## Computed band gaps for a set of crystals that contain iodine

Using GPAW 26.7.0 at the PBE0@PBE level, we calculated the band gaps of 12 crystals that contain iodine. The results are tabulated below. Before these calculations, all structures had been relaxed with rev-vdW-DF2. Unlike the other columns, the mean atomic mass requires no calculation, as it is fixed by the formula.

| crystal | mean atomic mass (u) | band gap (eV) |
|---|---|---|
| GeIBr (P3m1) | 93 | 3.51 |
| SrIBr (P3m1) | 98 | 5.82 |
| SeSI4 (Cmmm) | 103 | 2.13 |
| SnIBr (P3m1) | 109 | 3.23 |
| HgAsI2N (Amm2) | 109 | 2.67 |
| GeI2 (CdI2 type) | 109 | 3.28 |
| Na2ReI6 (R-3) | 110 | 2.83 |
| BaIBr (P3m1) | 115 | 5.66 |
| HgSbI2N (Amm2) | 118 | 2.78 |
| ZrI4 (P-43m) | 120 | 4.39 |
| SnPb2I6 (P3m1) | 144 | 3.26 |
| PtI2 (P2_1/c) | 150 | 2.43 |

The largest band gap in the table belongs to SrIBr, at 5.82 eV, and the smallest to SeSI4, at 2.13 eV. In this table, the mean atomic mass and the band gap show no clear relationship. Averaged over the 4 crystals that contain bromine, the band gap is 4.55 eV. The remaining crystals average 2.97 eV.